# Calculated net spin moments per atom of crystals that contain tin

Calculations with HSEsol in the unnamed plane-wave code were carried out for 7 crystals that contain tin. The table gives the resulting net spin moments per atom. The crystal structures were relaxed beforehand with PBE. The mean atomic mass is not a product of the calculations. It is fixed by the chemical formula.

```
crystal     structure  mean atomic mass (u)  net moment per atom (μB)
BaRu2SnO6        Imm2                  55.4                      0.40
Ba3Ru2SnO9       Cmmm                  58.5                      0.27
HfRuSn2O6        C2/m                  61.3                      0.20
BaSrRuSnO6        I-4                  54.1                      0.20
MoSn3S8          R-3m                  59.0                      0.17
Mn3SnC           R-3m                  59.1                      0.05
Mn3SnAs          R-3m                  71.7                      0.00
```

Of the crystals in the table, BaRu2SnO6 has the largest net spin moment per atom (0.40 μB) and Mn3SnAs the smallest (0.00 μB). There is a general tendency for the net spin moment per atom to be smaller in crystals whose mean atomic mass is higher. Ba3Ru2SnO9 and BaSrRuSnO6 run against this tendency. Ba3Ru2SnO9 has the higher mean atomic mass of the two (58.5 u against 54.1 u), yet its net spin moment per atom is larger (0.27 μB against 0.20 μB). A similar mean atomic mass does not imply a similar net spin moment per atom: Ba3Ru2SnO9 (58.5 u) and Mn3SnC (59.1 u) have values of the net spin moment per atom of 0.27 μB and 0.05 μB. The 4 crystals that contain oxygen have a mean net spin moment per atom of 0.27 μB, the remaining ones a mean of 0.07 μB.